**Calculated density of states near the Fermi level and Fermi velocity for crystals of space group P4/mmm that contain ruthenium**

For 7 crystals of space group P4/mmm that contain ruthenium, PBE calculations in CP2K 2026.2 yield the density of states near the Fermi level and Fermi velocity shown in the table. Before these runs, PBEsol relaxes each crystal structure. The mean atomic mass does not come from the calculations. It follows directly from the formula.

\begin{tabular}{lrrr}
\hline
crystal & mean atomic mass (u) & DOS within 0.2 eV of the Fermi level (states/eV per atom) & mean Fermi velocity (×10⁵ m/s) \\
\hline
NbRu2Mo & 97.75 & 1.132 & 5.2 \\
PdRuSi2 & 65.91 & 0.417 & 5.4 \\
Fe2CoRu & 67.92 & 1.185 & 2.5 \\
Cu3Ru & 72.93 & 0.788 & 4.3 \\
TiAlRu2 & 69.25 & 0.622 & 3.9 \\
TaVRu2 & 108.51 & 0.965 & 3.5 \\
Al2RhRu & 64.49 & 0.406 & 5.5 \\
\hline
\end{tabular}

- Al2RhRu has the highest Fermi velocity in the table, at 5.5 ×10⁵ m/s, and Fe2CoRu the lowest, at 2.5 ×10⁵ m/s.
- A higher density of states near the Fermi level usually goes with a lower Fermi velocity in this set.
- Compare NbRu2Mo and TiAlRu2. The density of states near the Fermi level of NbRu2Mo is higher, 1.132 states/eV per atom against 0.622 states/eV per atom, yet its Fermi velocity of 5.2 ×10⁵ m/s is higher than the 3.9 ×10⁵ m/s of TiAlRu2.